The table below gives the maximum gap near the Fermi level and maximum shift of a host atom of 10 point defects in crystals that contain indium, calculated with PBE in VASP 6.6.1.

| crystal | crystal structure | defect | max. gap near the Fermi level (eV) | max. shift of a host atom (Å) |
|---|---|---|---|---|
| ScInS3 | P6_3/mmc | In interstitial, cell of 31 atoms | 0.46 | 1.30 |
| AlGaIn2N4 | Pm | Ga-on-Al antisite, cell of 32 atoms | 0.51 | 0.06 |
| GaInN2 | P3m1 | N vacancy (site 3 of 6), cell of 35 atoms | 0.54 | 0.15 |
| Sc3InN4 | Fmmm | In vacancy, cell of 31 atoms | 0.79 | 0.10 |
| ScInN2 | Amm2 | Sc-on-In antisite (site 2 of 3), cell of 24 atoms | 0.91 | 0.08 |
| InN | zinc blende | N vacancy, cell of 31 atoms | 0.92 | 0.03 |
| AlIn3O6 | R3 | Al-on-In antisite (site 1 of 3), cell of 40 atoms | 1.57 | 0.25 |
| Sc3In2N5 | R-3m | In vacancy, cell of 29 atoms | 1.61 | 0.13 |
| Sc3AlInN5 | Imm2 | Sc vacancy (site 3 of 3), cell of 29 atoms | 1.64 | 0.32 |
| Al2GaInO6 | Cm | H interstitial, cell of 31 atoms | 2.37 | 0.19 |

Across these crystals, the maximum gap near the Fermi level and the maximum shift of a host atom vary without any clear relation to each other. Of the crystals in the table, the In interstitial in ScInS3 has the largest maximum shift of a host atom, at 1.30 Å, and the N vacancy in InN has the smallest maximum shift of a host atom, at 0.03 Å. Taking separately the 7 crystals that contain nitrogen, I find a mean maximum shift of a host atom of 0.12 Å, compared with 0.58 Å for the other crystals.